Calculated Poisson's ratio, Young's modulus, minimum direct gap and volume per atom for crystals that contain oxygen

For each of 16 crystals that contain oxygen, the Poisson's ratio, Young's modulus, minimum direct gap and volume per atom were calculated with PBEsol in the unnamed code and entered in the table below.

| crystal | Poisson's ratio | Young's modulus (GPa) | minimum direct gap (eV) | volume per atom (Å³) |
|---|---|---|---|---|
| Mg2SiGeO6 (C2/m) | 0.2892 | 243 | 3.6 | 8.7 |
| ScNbO4 (P2_1) | 0.2975 | 241 | 2.7 | 10.8 |
| GeSnO4 (P-42_1m) | 0.2813 | 269 | 1.0 | 10.8 |
| GaInO3 (R32) | 0.3255 | 199 | 1.8 | 11.2 |
| CdTiO3 (R3c) | 0.3120 | 168 | 2.5 | 11.2 |
| CaZnO2 (R-3m) | 0.3389 | 140 | 2.2 | 11.5 |
| Mg2Zn3CdO6 (R3) | 0.3669 | 101 | 1.2 | 12.4 |
| Y3AlO6 (R3) | 0.3007 | 183 | 4.7 | 12.5 |
| Sr3P2O8 (R-3m) | 0.2858 | 121 | 5.8 | 12.6 |
| KTaO3 (cubic perovskite) | 0.2382 | 319 | 2.7 | 12.7 |
| SrZnSn2O6 (R3) | 0.3383 | 118 | 1.9 | 12.8 |
| Y2GaInO6 (P-6m2) | 0.3254 | 171 | 2.6 | 13.2 |
| CaZnO2 (P3m1) | 0.3925 | 65 | 1.4 | 14.4 |
| LaLuO3 (P-6m2) | 0.3409 | 105 | 2.0 | 19.6 |
| Rb3As5O9 (P31m) | 0.3623 | 11 | 3.1 | 20.7 |
| Cs2Ge2O3 (R-3m) | 0.2040 | 50 | 1.0 | 23.2 |

Of the crystals in the table, KTaO3 has the highest Young's modulus, at 319 GPa, and Rb3As5O9 the lowest, at 11 GPa. Sorting the table by volume per atom shows the Young's modulus decreasing for the most part. KTaO3 and CdTiO3 do not fit the pattern. With 12.7 Å³, KTaO3 has a larger volume per atom than CdTiO3 with 11.2 Å³, yet the Young's modulus of KTaO3 (319 GPa) is higher than that of CdTiO3 (168 GPa). The same holds for Y2GaInO6 relative to Mg2Zn3CdO6. Its volume per atom is larger (13.2 Å³ against 12.4 Å³), while its Young's modulus is higher (171 GPa against 101 GPa). For KTaO3 and SrZnSn2O6 the volume per atom is nearly equal (12.7 Å³, 12.8 Å³), while the Young's modulus differs markedly (319 GPa, 118 GPa).